Calculations with revTPSS in VASP have now been completed for 9 crystals that contain gallium, and the table presents the resulting minimum direct gap, mean nearest-neighbour distance and effective hole mass. It should be stated that the mean atomic mass follows from the formula alone and is not a calculated quantity.

| crystal | structure | minimum direct gap (eV) | mean atomic mass (u) | mean nearest-neighbour distance (Å) | hole mass (mₑ) |
|---|---|---|---|---|---|
| Ga2CuPS2 | I-4m2 | 0.52 | 50 | 2.315 | 0.3 |
| GaAlSb2 | R3m | 0.59 | 85 | 2.659 | 0.1 |
| GaP | zinc blende | 1.97 | 50 | 2.362 | 0.2 |
| Al3Ga3WO12 | R3 | 3.09 | 35 | 1.898 | 2.2 |
| AlGaIn2P4 | I-4 | 1.57 | 56 | 2.418 | 0.2 |
| GaInP2 | P-4m2 | 1.01 | 62 | 2.427 | 0.2 |
| GaAl3N4 | P-43m | 3.33 | 26 | 1.905 | 1.0 |
| Sc3Ga3WO12 | R3 | 3.33 | 38 | 1.940 | 2.7 |
| AlGa4As5 | I-4 | 0.96 | 68 | 2.456 | 0.1 |

Averaged over the 4 crystals that contain phosphorus, the minimum direct gap is 1.27 eV. For the remaining crystals the mean is 2.26 eV. In general, the larger the minimum direct gap, the lower the mean atomic mass, with some exceptions. The comparison of GaInP2 with Ga2CuPS2 runs against this tendency. Although the minimum direct gap of GaInP2 is larger, at 1.01 eV compared with 0.52 eV, its mean atomic mass of 62 u is higher than the 50 u of Ga2CuPS2.